## Band gap and maximum atomic spin moment of crystals that contain fluorine

The band gap and maximum atomic spin moment reported here for 9 crystals that contain fluorine are calculated values. I obtained them with r2SCAN, as implemented in the unnamed code, and list them in the table. For the geometries, I used structures relaxed beforehand with a different method, PBEsol. The mean atomic mass is given for reference and comes from the chemical formula, not from any calculation.

| crystal | structure | band gap (eV) | max. spin moment of an atom (μB) | mean atomic mass (u) |
|---|---|---|---|---|
| SmYO2F2 | R3m | 0.00 | 4.92 | 51.54 |
| Sr2MnGaO5F | Pmmm | 0.00 | 2.44 | 39.89 |
| Cu2F3 | R-3c | 0.00 | 0.43 | 36.82 |
| V3C2F | P-4m2 | 0.00 | 0.94 | 32.64 |
| MnNiF4 | Cmmm | 1.71 | 4.15 | 31.60 |
| KNiF3 | I4/mcm | 2.55 | 1.74 | 30.96 |
| Cr2F5 | C2/c | 0.72 | 3.00 | 28.43 |
| KNaNiF4 | I4mm | 3.42 | 1.67 | 28.11 |
| NaLiCr2F8 | Immm | 2.71 | 2.36 | 23.83 |

The calculated maximum atomic spin moment is smallest for Cu2F3, with 0.43 μB, and largest for SmYO2F2, with 4.92 μB. Knowing the mean atomic mass of a crystal here gives no clear indication of its maximum atomic spin moment. Whether all of these crystals can be prepared is not addressed by calculations of this type, and several of them have so far been proposed only on paper.